# Poisson's ratio, Debye temperature and band gap of crystals of two elements

The values of Poisson's ratio, Debye temperature and band gap shown here for 13 crystals of two elements were obtained from calculations with LDA, run in CP2K 2026.2.

```
crystal    structure  Poisson's ratio  elastic Debye temperature (K)  band gap (eV)
SiO2             R32           0.3337                            430           7.24
SiC7           P-43m           0.1219                           1773           2.79
GeC         wurtzite           0.1645                            767           2.59
CdCl2           Pnnm           0.3628                            207           2.48
AlAs     zinc blende           0.2585                            395           1.52
Si5Sn3         P-4m2           0.2334                            379           0.20
CaTl3     Cu3Au type           0.3332                            141           0.00
Ge3C           P-4m2           0.2181                            479           0.00
LaPb3     Cu3Au type           0.3168                            163           0.00
GeSn        wurtzite           0.2284                            277           0.00
InAs       rock salt           0.3087                            257           0.00
MnSi2         I4/mcm           0.2415                            718           0.00
ZnP4          P2_1/c           0.2694                            426           0.00
```

In Poisson's ratio, the table spans from SiC7, at 0.1219, up to CdCl2, at 0.3628. There is a general tendency for a higher Debye temperature to go with a lower Poisson's ratio.

The comparison of SiO2 with GeSn runs against the tendency: the Debye temperature of SiO2 is higher (430 K against 277 K), whereas its Poisson's ratio is higher (0.3337 against 0.2284). Likewise, CdCl2 has the higher Debye temperature when set against CaTl3, at 207 K versus 141 K, while its Poisson's ratio, at 0.3628, is higher than the 0.3332 of CaTl3. Among the 3 crystals that contain carbon, the Poisson's ratio averages 0.1682. For the remaining crystals, the average is 0.2886.